We calculated density and mean nearest-neighbour distance for 8 crystals of space group R-3m with MACE-MPA-0. MACE 0.3.16 was used for all runs. The results are listed below.

| crystal | density (g/cm³) | mean nearest-neighbour distance (Å) |
|---|---|---|
| GeSnTe2 | 6.229 | 3.064 |
| Zr2Hf2NbO10 | 7.937 | 2.183 |
| Co3Rh | 9.646 | 2.500 |
| NaNbN2 | 4.833 | 2.234 |
| FeCo6 | 8.746 | 2.487 |
| NbMo3 | 9.707 | 2.760 |
| SiC | 3.024 | 1.768 |
| GaB12C2 | 3.170 | 1.685 |

A higher density tends to go with a larger mean nearest-neighbour distance. This is a tendency, not a strict rule. An exception: Co3Rh has a higher density than GeSnTe2 (9.646 g/cm³ against 6.229 g/cm³), yet its mean nearest-neighbour distance of 2.500 Å is smaller than the 3.064 Å of GeSnTe2.